Transverse speed of sound, density, mean nearest-neighbour distance and longitudinal speed of sound of crystals of the CsCl type

Calculated quantities: transverse speed of sound, density, mean nearest-neighbour distance and longitudinal speed of sound. Set: 13 crystals of the CsCl type. Method: r2SCAN. Program: unnamed code.

| crystal | transverse speed of sound (km/s) | density (g/cm³) | mean nearest-neighbour distance (Å) | longitudinal speed of sound (km/s) |
|---|---|---|---|---|
| CaAg | 1.85 | 4.91 | 3.185 | 3.560 |
| CaCd | 2.15 | 4.55 | 3.306 | 3.716 |
| InPd | 1.80 | 10.53 | 2.829 | 4.105 |
| MgAg | 2.26 | 6.08 | 2.862 | 4.287 |
| ScCd | 2.50 | 5.98 | 3.050 | 4.537 |
| CoGe | 2.05 | 8.99 | 2.508 | 4.993 |
| MoSb | 3.02 | 10.03 | 2.861 | 5.421 |
| ScRh | 2.80 | 7.43 | 2.780 | 5.545 |
| RuGe | 2.68 | 10.59 | 2.606 | 5.619 |
| BePd | 2.83 | 8.61 | 2.436 | 5.684 |
| ScCo | 3.44 | 5.80 | 2.684 | 6.171 |
| TiCo | 3.66 | 6.65 | 2.587 | 6.480 |
| TiRu | 3.73 | 8.58 | 2.656 | 6.737 |

- The largest value of transverse speed of sound is found for TiRu, the smallest for InPd. The two values are 3.73 km/s and 1.80 km/s.
- On the whole, transverse speed of sound follows longitudinal speed of sound. Entries with a higher longitudinal speed of sound mostly show a higher transverse speed of sound.
- The tendency does not hold for CoGe compared with MgAg. Although the longitudinal speed of sound of CoGe is higher (4.993 km/s against 4.287 km/s), its transverse speed of sound, 2.05 km/s, is lower than the 2.26 km/s of MgAg.